**Results for sheets that contain sulfur: effective hole mass, band gap and mean nearest-neighbour distance**

Each of the 8 sheets that contain sulfur in the table was calculated with rev-vdW-DF2 in VASP 6.6.1, and the table gives the resulting effective hole mass, band gap and mean nearest-neighbour distance.

```
crystal            form  hole mass (mₑ)  band gap (eV)  mean nearest-neighbour distance (Å)
HfSeS          3 layers            0.19            0.5                                 2.59
Zr2Se3S        3 layers            0.19            0.4                                 2.63
WMoS4      single layer            0.50            1.8                                 2.41
Sn2Se3S        3 layers            0.39            0.6                                 2.68
Ga2TeS     single layer            0.17            0.9                                 2.48
HfSn2SeS5      2 layers            0.38            0.6                                 2.57
W2TeSe2S   single layer            0.52            1.5                                 2.51
ZnPS3      single layer            0.49            2.1                                 2.15
```

Crystals with a larger band gap tend to have a larger effective hole mass as well, though not in every case. A departure from this pattern is seen for ZnPS3 and W2TeSe2S. Their band gaps are 2.1 eV and 1.5 eV, so ZnPS3 has the larger band gap, but the effective hole masses are 0.49 mₑ and 0.52 mₑ, so the effective hole mass of ZnPS3 is smaller. The effective hole mass ranges from 0.17 mₑ for Ga2TeS to 0.52 mₑ for W2TeSe2S.